For 8 films that contain platinum, the work function and density of states near the Fermi level given here were calculated with r2SCAN, using the unnamed code. The calculations start from structures that had been relaxed beforehand with PBEsol.

| crystal | crystal structure | film | work function (eV) | DOS within 0.2 eV of the Fermi level (states/eV per atom) |
|---|---|---|---|---|
| PtSnTe4(100) | C2/m | 16.4 Å | 4.625 | 0.3 |
| PdPtSi2(010) | Pmc2_1 | 18.0 Å | 4.777 | 0.4 |
| Cu4Ag3Pt(11-20) | R3m | 6.8 Å | 4.367 | 0.3 |
| PdPtW(100) | Imm2 | 5.5 Å | 4.909 | 0.5 |
| Fe3Pt(111) | Cu3Au type | 6.4 Å | 4.957 | 1.0 |
| NiPtSi(100) | I-4m2 | 7.8 Å | 5.055 | 0.5 |
| Pt4Os(10-11) | R-3m | 7.1 Å | 5.575 | 1.2 |
| ZrPtSi2(100) | Pmn2_1 | 8.1 Å | 4.148 | 0.3 |

As a rule, though with some exceptions, the crystals with the higher densities of states near the Fermi level also have the larger work functions. For Fe3Pt(111) (density of states near the Fermi level 1.0 states/eV per atom, work function 4.957 eV) and NiPtSi(100) (density of states near the Fermi level 0.5 states/eV per atom, work function 5.055 eV), the tendency fails: the higher density of states near the Fermi level belongs to Fe3Pt(111), yet its work function is smaller.